**Computed maximum atomic spin moments for crystals that contain molybdenum**

The maximum atomic spin moments below are computed values. We got them with LDA in GPAW 26.7.0, for 9 crystals that contain molybdenum. One thing to know: the crystal structures came from an earlier relaxation with r2SCAN. Don't count the mean atomic mass as a result. It comes from the formula alone.

| crystal | structure | mean atomic mass (u) | max. spin moment of an atom (μB) |
|---|---|---|---|
| K3MoCl6 | Fm-3m | 43 | 2.3 |
| K3MoI6 | Fm-3m | 97 | 2.3 |
| Cs2MoBr6 | Fm-3m | 93 | 1.5 |
| ZrHf2MoO8 | P-42m | 56 | 1.5 |
| Tl2MoCl6 | Fm-3m | 80 | 1.5 |
| Rb4MoS4 | P-43m | 63 | 1.3 |
| CoRu4Mo3 | C2 | 94 | 0.7 |
| Zr3V2MoSi3 | Amm2 | 62 | 0.6 |
| Zr3VRuMoSi3 | Pm | 67 | 0.0 |

The maximum atomic spin moment doesn't tell you much about the mean atomic mass here. They aren't related in any clear way. There are 3 crystals here that contain zirconium. On average their maximum atomic spin moment is 0.7 μB, against 1.6 μB for the remaining ones.